The table lists density of states near the Fermi level, basal-plane Drude plasma energy, volume per atom and c-axis product of resistivity and mean free path for 6 crystals of three elements. We compute every value with r2SCAN, running the unnamed code.

```json
[
  {"crystal": "V2GaC", "structure": "R3m", "DOS within 0.2 eV of the Fermi level (states/eV per atom)": 0.5, "basal-plane Drude plasma energy (eV)": 4.726, "volume per atom (Å³)": 11.754, "c-axis product of resistivity and mean free path (×10⁻¹⁶ Ω m²)": 35.9},
  {"crystal": "VWC", "structure": "I-4m2", "DOS within 0.2 eV of the Fermi level (states/eV per atom)": 0.7, "basal-plane Drude plasma energy (eV)": 4.572, "volume per atom (Å³)": 11.787, "c-axis product of resistivity and mean free path (×10⁻¹⁶ Ω m²)": 31.3},
  {"crystal": "CaNi2Si2", "structure": "I4/mmm", "DOS within 0.2 eV of the Fermi level (states/eV per atom)": 0.5, "basal-plane Drude plasma energy (eV)": 5.570, "volume per atom (Å³)": 15.132, "c-axis product of resistivity and mean free path (×10⁻¹⁶ Ω m²)": 11.3},
  {"crystal": "HfNiGe", "structure": "P6_3mc", "DOS within 0.2 eV of the Fermi level (states/eV per atom)": 0.2, "basal-plane Drude plasma energy (eV)": 1.937, "volume per atom (Å³)": 15.500, "c-axis product of resistivity and mean free path (×10⁻¹⁶ Ω m²)": 72.4},
  {"crystal": "TiTa2Al", "structure": "P4/mmm", "DOS within 0.2 eV of the Fermi level (states/eV per atom)": 1.1, "basal-plane Drude plasma energy (eV)": 4.184, "volume per atom (Å³)": 16.941, "c-axis product of resistivity and mean free path (×10⁻¹⁶ Ω m²)": 7.0},
  {"crystal": "LiMg2P2", "structure": "I4/mmm", "DOS within 0.2 eV of the Fermi level (states/eV per atom)": 0.4, "basal-plane Drude plasma energy (eV)": 2.961, "volume per atom (Å³)": 19.849, "c-axis product of resistivity and mean free path (×10⁻¹⁶ Ω m²)": 17.5}
]
```

- Volume per atom and basal-plane Drude plasma energy tend to pull in opposite directions here: a larger volume per atom usually comes with a lower basal-plane Drude plasma energy.
- Not every pair follows it. CaNi2Si2 has a volume per atom of 15.132 Å³ and V2GaC one of 11.754 Å³, but the basal-plane Drude plasma energy of CaNi2Si2 is 5.570 eV, which is higher than the 4.726 eV of V2GaC.
- The volume per atom runs from 11.754 Å³ for V2GaC up to 19.849 Å³ for LiMg2P2.